Values of change in volume per atom and density of states near the Fermi level in tantalum-doped crystals that contain nitrogen

The table covers 11 tantalum-doped crystals that contain nitrogen. Their change in volume per atom and density of states near the Fermi level were obtained from calculations with PBE in VASP 6.6.1.

\begin{tabular}{lrrrr}
\hline
crystal & crystal structure & defect & change in volume (\%) & DOS within 0.4 eV of the Fermi level (states/eV per atom) \\
\hline
V2CN & P4/mmm & Ta-doped, cell of 32 atoms & 2.0 & 0.681 \\
TiN & rock salt & Ta-doped, cell of 32 atoms & 0.9 & 0.417 \\
WMoN2 & P6\_3/mmc & Ta-doped, cell of 32 atoms & 0.4 & 0.365 \\
Zr3VN4 & Pm-3m & Ta-doped, cell of 32 atoms & 0.4 & 0.341 \\
ZrWN2 & P-6m2 & Ta-doped, cell of 32 atoms & 0.4 & 0.397 \\
WMo3N4 & P-3m1 & Ta-doped, cell of 32 atoms & 0.4 & 0.400 \\
NbN & NiAs type & Ta-doped, cell of 36 atoms & 0.0 & 0.207 \\
Hf2NbN3 & P-3m1 & Ta-doped, cell of 24 atoms & -0.1 & 0.332 \\
Hf2TiNbN4 & P2/m & Ta-doped, cell of 32 atoms & -0.6 & 0.385 \\
Zr2HfN3 & I4/mmm & Ta-doped, cell of 30 atoms & -0.6 & 0.331 \\
HfN & zinc blende & Ta-doped, cell of 32 atoms & -0.6 & 0.343 \\
\hline
\end{tabular}

In the table, Ta-doped NbN has the lowest density of states near the Fermi level, 0.207 states/eV per atom, and Ta-doped V2CN the highest, 0.681 states/eV per atom. Where the density of states near the Fermi level is higher, the change in volume per atom is usually larger too. Ta-doped Hf2TiNbN4 and Ta-doped Zr3VN4 do not follow this: Ta-doped Hf2TiNbN4 has the higher density of states near the Fermi level (0.385 states/eV per atom against 0.341 states/eV per atom), but its change in volume per atom is smaller (-0.6 % against 0.4 %). Of the entries, 3 contain niobium. Their mean density of states near the Fermi level is 0.308 states/eV per atom, compared with 0.409 states/eV per atom for the remainder.